This table contains 7 crystals of space group R-3c. Their Debye temperature and bulk modulus were not taken from experiment but calculated with MACE-MPA-0 in MACE 0.3.16.

```
crystal,elastic Debye temperature (K),bulk modulus (GPa)
AlInSe3,175.6,51.76
NbCu5,303.2,150.35
In2O3,420.6,151.76
ScBS3,425.7,74.83
Ga2O3,566.8,195.19
VBO3,690.5,193.91
Al2O3,976.8,231.92
```

For most crystals in the table, a higher bulk modulus is accompanied by a higher Debye temperature. Against this tendency, the Debye temperature of NbCu5 (303.2 K) is lower than that of ScBS3 (425.7 K), even though the bulk modulus of NbCu5 (150.35 GPa) is higher than that of ScBS3 (74.83 GPa). Of all entries, Al2O3 has the highest bulk modulus, at 231.92 GPa, and AlInSe3 the lowest, at 51.76 GPa. Of the crystals listed, 4 contain oxygen. Their mean bulk modulus is 193.19 GPa, against 92.31 GPa for the remaining entries. A steady fall of the bulk modulus is found along the series Al2O3 231.92 GPa, Ga2O3 195.19 GPa, In2O3 151.76 GPa, in which a single element is replaced by the next one down its group.